Table of defect formation energy, maximum shift of a host atom and outward shift of the neighbours for point defects in crystals that contain phosphorus

This table records the defect formation energy, maximum shift of a host atom and outward shift of the neighbours calculated for 8 point defects in crystals that contain phosphorus. SevenNet was used with SevenNet-0 throughout.

| crystal | crystal structure | defect | defect formation energy (eV) | max. shift of a host atom (Å) | mean outward shift of neighbours (Å) |
|---|---|---|---|---|---|
| CsP2H5O8 | P-1 | O vacancy (site 8 of 8), cell of 31 atoms | 3.382 | 0.9 | -0.693 |
| GaB5PN5 | P3m1 | N vacancy (site 1 of 5), cell of 47 atoms | 2.388 | 2.1 | -0.496 |
| GaInAsP | R3m | P vacancy, cell of 27 atoms | 1.671 | 0.4 | -0.382 |
| GaInSbP | Pmm2 | P-on-In antisite, −1.6% biaxial strain in the (001) plane, cell of 32 atoms | 0.895 | 0.3 | -0.227 |
| GaInP2 | P-4m2 | P-on-In antisite, cell of 32 atoms | 0.863 | 0.2 | -0.212 |
| TaNbAsP | Imm2 | P vacancy, cell of 35 atoms | 3.079 | 0.1 | -0.022 |
| Al2InP3 | P3m1 | In-on-P antisite (next to 3 Al and 1 In), cell of 24 atoms | 2.549 | 0.2 | 0.201 |
| Al5SbAs3P | R3m | Sb-on-Al antisite (site 5 of 5), cell of 70 atoms | 1.728 | 0.3 | 0.244 |

- The calculated outward shift of the neighbours was largest for the Sb-on-Al antisite in Al5SbAs3P (0.244 Å) and smallest for the O vacancy in CsP2H5O8 (-0.693 Å).
- Crystals with a larger maximum shift of a host atom mostly had a smaller outward shift of the neighbours.
- The tendency did not hold for the Sb-on-Al antisite in Al5SbAs3P and the P-on-In antisite in GaInP2. The Sb-on-Al antisite in Al5SbAs3P had a maximum shift of a host atom of 0.3 Å and an outward shift of the neighbours of 0.244 Å, while the P-on-In antisite in GaInP2 had 0.2 Å and -0.212 Å, so the larger maximum shift of a host atom came with the larger outward shift of the neighbours.

All defects were taken as neutral, with energies referred to atoms exchanged with the pure elements.